Computed mean nearest-neighbour distance and density for crystals of three elements

The table below lists the mean nearest-neighbour distance and density of 12 crystals of three elements, as calculated with SevenNet-l3i5+D3(BJ) in SevenNet. The mean atomic mass listed in the table is not a result of the calculations but follows directly from the chemical formula.

| crystal | structure | mean atomic mass (u) | mean nearest-neighbour distance (Å) | density (g/cm³) |
|---|---|---|---|---|
| SnC3O8 | C2 | 23.6 | 1.433 | 4.03 |
| Si2SnO6 | C2 | 30.1 | 1.666 | 3.59 |
| Si5GeN8 | I-4 | 23.2 | 1.747 | 3.92 |
| ZrHfO4 | I4_1/a | 55.6 | 2.059 | 8.19 |
| Si5GeN8 | Pm | 23.2 | 1.741 | 3.59 |
| Al2TeSe | R3m | 65.1 | 2.556 | 3.79 |
| BiSbO4 | P2_1/c | 65.8 | 2.005 | 7.40 |
| HfTiO4 | I4_1/amd | 48.4 | 1.854 | 6.63 |
| MgSiO3 | Ibam | 20.1 | 1.690 | 2.36 |
| Cd3Se2S | P3m1 | 87.9 | 2.596 | 5.29 |
| NaHO | Pbcm | 13.3 | 1.431 | 2.31 |
| HfPbO3 | P4mm | 86.7 | 2.149 | 10.10 |

Where the density is higher, the mean atomic mass is usually higher too. The comparison of ZrHfO4 with Cd3Se2S runs against this tendency. Although the density of ZrHfO4 is higher, at 8.19 g/cm³ compared with 5.29 g/cm³, its mean atomic mass of 55.6 u is lower than the 87.9 u of Cd3Se2S. Since density is the mean atomic mass divided by the volume per atom, the larger volume per atom of Cd3Se2S (27.587 Å³, against 11.273 Å³ for ZrHfO4) more than offsets its heavier atoms and makes it the less dense crystal. Taking separately the 3 crystals that contain hafnium, one obtains a mean density of 8.31 g/cm³. The other crystals give a mean of 4.03 g/cm³.